Point defects in crystals that contain gallium: calculated change in volume per atom and distance to the site's neighbours

What follows is a table of 7 point defects in crystals that contain gallium with their change in volume per atom and distance to the site's neighbours. None of the values is measured. All were calculated at the r2SCAN level using VASP 6.6.1.

```
crystal     crystal structure                      defect  change in volume (%)  mean distance to neighbours (Å)
GaMo3                   Pm-3n                      25% Zn                -0.085                           2.7570
Ga2SbAs                 P-4m2  Te-doped, cell of 32 atoms                 1.238                           2.7204
MgGa2SnAs4              I-42m  Cd-doped, cell of 40 atoms                 0.969                           2.6354
Ga4SnSb2Te              I-42m  Se-doped, cell of 32 atoms                -1.273                           2.6221
GaAlSb2                    Cm                    6.25% Si                -1.680                           2.4417
GaAlP2                  P-4m2  Si-doped, cell of 32 atoms                -0.934                           2.2834
AlGa7N8                  P3m1                    14.3% Mg                 1.754                           2.0495
```

The largest distance to the site's neighbours in the table belongs to GaMo3 with 25% Zn, at 2.7570 Å, and the smallest to AlGa7N8 with 14.3% Mg, at 2.0495 Å. If we set the distance to the site's neighbours against the change in volume per atom, no clear pattern emerges for these crystals. By distance to the site's neighbours alone, Cd-doped MgGa2SnAs4 (2.6354 Å) and Se-doped Ga4SnSb2Te (2.6221 Å) are hard to tell apart. Their changes in volume per atom, 0.969 % and -1.273 %, are clearly different.